## A table of crystals of space group I-4m2 and their effective electron mass, effective hole mass and volume per atom

For a first look at crystals of space group I-4m2, the table shows the effective electron mass, effective hole mass and volume per atom of 9 of them, as calculated with LAK in VASP. One caution: these calculations can't show whether every crystal here can be made. Some are only known on paper.

| crystal | electron mass (mₑ) | hole mass (mₑ) | volume per atom (Å³) |
|---|---|---|---|
| Al5Sb3As2 | 0.18 | 0.23 | 27.75 |
| Ga2In3P5 | 0.12 | 0.24 | 24.35 |
| ScNbSi2O8 | 2.29 | 2.48 | 10.55 |
| Si2C3 | 0.38 | 0.57 | 9.49 |
| ZrHf2SiO8 | 0.63 | 3.00 | 12.15 |
| Hf2TiSiO8 | 1.80 | 4.65 | 11.57 |
| HfTiS4 | 0.32 | 0.98 | 22.88 |
| Hf2SiGeO8 | 0.57 | 2.63 | 11.28 |
| Al2In3P5 | 0.22 | 0.31 | 24.16 |

- There is a tendency here: a larger volume per atom usually goes along with a smaller effective electron mass.
- Here is one case that does not fit: the volume per atom is 11.57 Å³ for Hf2TiSiO8 and 9.49 Å³ for Si2C3, while the effective electron mass is 1.80 mₑ for Hf2TiSiO8 and 0.38 mₑ for Si2C3, so Hf2TiSiO8 has the larger effective electron mass of the two.
- The 5 crystals that contain silicon have a mean volume per atom of 11.01 Å³. For the others, the mean is 24.79 Å³.
- The volume per atom runs from 9.49 Å³ for Si2C3 up to 27.75 Å³ for Al5Sb3As2.